**Computed values for crystals that contain selenium: band gaps**

The table lists the band gaps of 8 crystals that contain selenium, calculated with PBE in FLEUR. The geometry of each crystal was taken from a previous relaxation with r2SCAN+D3(BJ). The mean atomic mass in the table is fixed by the formula of each crystal, so no calculation is needed for it.

```
crystal    structure  band gap (eV)  mean atomic mass (u)
ZrSnSe4        P-3m1            0.3                  87.6
MoTeSe         P-3m1            0.5                 100.8
BiSbTeSe2        R3m            0.6                 123.3
WSeS           P-3m1            0.9                  98.3
Bi2TeSe2        R-3m            0.7                 140.7
NbW3SeS7        P3m1            0.0                  79.0
In2Se3          R-3m            0.0                  93.3
ZrSnSe2S2         Cm            0.0                  72.0
```

A mean band gap of 0.6 eV is found for the 3 crystals that contain tellurium, against 0.2 eV for the remaining ones. As a tendency, a higher mean atomic mass goes with a larger band gap. A few crystals may depart from it. The trend does not hold for BiSbTeSe2 and WSeS. Although BiSbTeSe2 has the higher mean atomic mass, 123.3 u compared with 98.3 u, its band gap of 0.6 eV is smaller than that of WSeS, 0.9 eV.

Band gaps calculated with PBE are usually smaller than measured ones. The calculations say nothing about whether all of these crystals can be made. Some of them have so far only been described on paper.